## Calculated mean nearest-neighbour distance, surface energy and net spin moment per atom for films that contain iron

The table below lists the mean nearest-neighbour distance, surface energy and net spin moment per atom of 8 films that contain iron, all calculated with PBEsol in VASP.

| crystal | crystal structure | film | mean nearest-neighbour distance (Å) | surface energy (J/m²) | net moment per atom (μB) |
|---|---|---|---|---|---|
| MnFeNi(100) | I4mm | 3.6 Å | 2.3693 | 3.04 | 2.172 |
| GdFe2Ge2(100) | I4/mmm | 8.0 Å | 2.4276 | 1.87 | 1.955 |
| FeCoPt(100) | Imm2 | 3.9 Å | 2.4040 | 2.47 | 1.767 |
| FeCu(110) | P4/mmm | 3.5 Å | 2.3897 | 2.15 | 1.425 |
| Fe2Ni5(100) | C2/m | 5.0 Å | 2.3822 | 2.63 | 1.281 |
| CrFe2(001) | Fmmm | 5.9 Å | 2.3836 | 2.95 | 1.178 |
| LiFeO2(001) | I4_1/amd | 6.1 Å | 1.9935 | 0.72 | 0.969 |
| LiFeAs(100) | P4/nmm | 3.7 Å | 2.3974 | 1.29 | 0.679 |

If we sort the crystals by mean nearest-neighbour distance, the net spin moment per atom values come out in no recognisable order. Look at FeCu(110) next to LiFeAs(100): a mean nearest-neighbour distance of 2.3897 Å against 2.3974 Å is hardly a difference, but a net spin moment per atom of 1.425 μB against 0.679 μB clearly is.